## Crystals that contain oxygen: maximum atomic spin moments

The table lists maximum atomic spin moments for 10 crystals that contain oxygen, calculated with HSE06 in VASP. Structures were relaxed beforehand with PBE. The mean atomic mass is not a calculated result but follows from the formula.

```
crystal     structure  max. spin moment of an atom (μB)  mean atomic mass (u)
TiFeBi2O6        Amm2                               3.6                 61.77
CoNi2TeO6          R3                               2.7                 39.99
InFe2BiO6          R3                               4.1                 53.15
La2AlFeO6         R-3                               2.8                 45.66
YCrO3            R-3c                               2.8                 37.78
GdYO3            P3m1                               6.8                 58.83
TaCrO4           Cmmm                               2.9                 49.49
SrNbCrPbO6      F-43m                               2.8                 53.57
AlFeBi2O6         R-3                               4.2                 59.68
ScFe2BiO6          R3                               4.1                 46.16
```

GdYO3 has the largest maximum atomic spin moment in the table (6.8 μB), and CoNi2TeO6 has the smallest maximum atomic spin moment (2.7 μB). On the whole, the maximum atomic spin moment is larger for crystals whose mean atomic mass is higher. An exception: SrNbCrPbO6 has a higher mean atomic mass than ScFe2BiO6 (53.57 u against 46.16 u), yet its maximum atomic spin moment is smaller (2.8 μB against 4.1 μB). Close in mean atomic mass (58.83 u, 59.68 u), GdYO3 and AlFeBi2O6 are clearly apart in maximum atomic spin moment (6.8 μB, 4.2 μB).